Density, lattice parameter c and lattice parameter b across crystals of space group Aem2 that contain selenium

We ran PBEsol calculations in Quantum ESPRESSO on 6 crystals of space group Aem2 that contain selenium, and the table shows the resulting density, lattice parameter c and lattice parameter b.

```
crystal    density (g/cm³)  c (Å)  b (Å)
ZnIn2Se4             5.496  11.46   8.03
Hg4Te2SeS            7.894  12.52   8.85
CaIn2Se4             4.980   8.91   8.56
In2CdSe4             5.563  11.54   8.24
GaCuSiSe4            5.017  10.28   7.84
In2HgSe4             6.285  11.55   8.27
```

There is no exception here: each crystal takes the same position in the ordering by density as in the ordering by lattice parameter c.